For 13 crystals with the wurtzite structure we have calculated the lattice parameter a, static permittivity and electronic permittivity with PBE, using VASP, and the results are collected in the following table.

```
crystal   a (Å)  static relative permittivity  electronic relative permittivity
LiF      3.1221                           4.5                               1.9
LiI      4.5658                           5.2                               3.2
BeTe     3.9935                           8.4                               7.4
MgSe     4.2552                           7.3                               4.6
LiBr     4.1904                           5.0                               2.7
CuH      2.8641                          14.0                              12.9
GeC      3.2472                          11.1                               8.0
BN       2.5552                           6.9                               4.6
MgTe     4.6072                           8.0                               5.5
AlN      3.1286                           8.7                               4.5
LiCl     3.9308                           4.8                               2.5
BeS      3.4400                           7.3                               5.3
GaN      3.2189                          10.9                               6.0
```

Of all the crystals in the table, MgTe has the largest lattice parameter a, 4.6072 Å, and BN the smallest, 2.5552 Å. In this set of crystals, knowing the static permittivity tells us little about the lattice parameter a. The two show no clear connection.